The volume per atom, density and formation energy of crystals of space group P2_1/c that contain oxygen

Calculations with MACE-MPA-0 in MACE 0.3.16 provide the volume per atom, density and formation energy of 9 crystals of space group P2_1/c that contain oxygen, which are set out in the table below. The mean atomic mass requires no calculation, since it is fixed by the chemical formula alone.

```
crystal  mean atomic mass (u)  volume per atom (Å³)  density (g/cm³)  formation energy (eV/atom)
MgAlPO5                  20.3                12.848            2.621                     -2.8925
SrMgO4                   29.3                12.540            3.882                     -1.9015
K2Zn2O3                  36.7                15.680            3.887                     -1.4791
TiGeO4                   30.7                10.179            5.016                     -2.4555
SrBiO3                   68.9                15.996            7.155                     -2.0069
HfSiO4                   45.1                10.053            7.449                     -3.1279
TaPO                     76.0                14.399            8.762                     -1.5241
TaRuO4                   57.7                10.556            9.072                     -1.9634
IrRuO4                   59.5                10.108            9.783                     -0.9564
```

The highest density in the table is found for IrRuO4, namely 9.783 g/cm³, and the lowest for MgAlPO5, namely 2.621 g/cm³. In most cases, a crystal whose mean atomic mass is higher than that of another also has the higher density of the two, though some pairs depart from this pattern. SrBiO3 runs against this tendency: its mean atomic mass of 68.9 u is higher than that of TaRuO4 (57.7 u), yet its density, 7.155 g/cm³, is lower than the 9.072 g/cm³ found for TaRuO4. The lower density of SrBiO3 compared with TaRuO4, despite its heavier atoms, follows from the volume per atom, which is 15.996 Å³ for SrBiO3 and only 10.556 Å³ for TaRuO4.